Table of electron affinity and ionisation energy for single layers

The table below lists the electron affinity and ionisation energy of 12 single layers, which I calculated with PBEsol in Quantum ESPRESSO 7.5. I did not relax the structures in this step. They had been relaxed with PBE beforehand.

| crystal | electron affinity (eV) | ionisation energy (eV) |
|---|---|---|
| HfSeS | 5.060 | 5.85 |
| Hf6TeSe10S | 5.023 | 5.51 |
| WMoTe4 | 3.797 | 4.87 |
| MgO | 1.989 | 5.01 |
| InS | 4.762 | 6.36 |
| HgSnCl4 | 5.084 | 6.88 |
| NiSnO2 | 4.061 | 4.20 |
| SrBi2O4 | 2.081 | 4.82 |
| ZrHf3Se8 | 5.088 | 5.63 |
| HfSe2 | 4.995 | 5.62 |
| WMoS4 | 4.166 | 5.88 |
| WMoSe4 | 3.824 | 5.29 |

I find the largest electron affinity for ZrHf3Se8, 5.088 eV, and the smallest electron affinity for MgO, 1.989 eV. The data show a positive link between ionisation energy and electron affinity, although some crystals may not follow it. Not every crystal fits. Compared with NiSnO2, MgO has a higher ionisation energy (5.01 eV versus 4.20 eV) but a smaller electron affinity (1.989 eV versus 4.061 eV). WMoTe4 and SrBi2O4 have nearly the same ionisation energy (4.87 eV and 4.82 eV) but clearly different electron affinities (3.797 eV and 2.081 eV).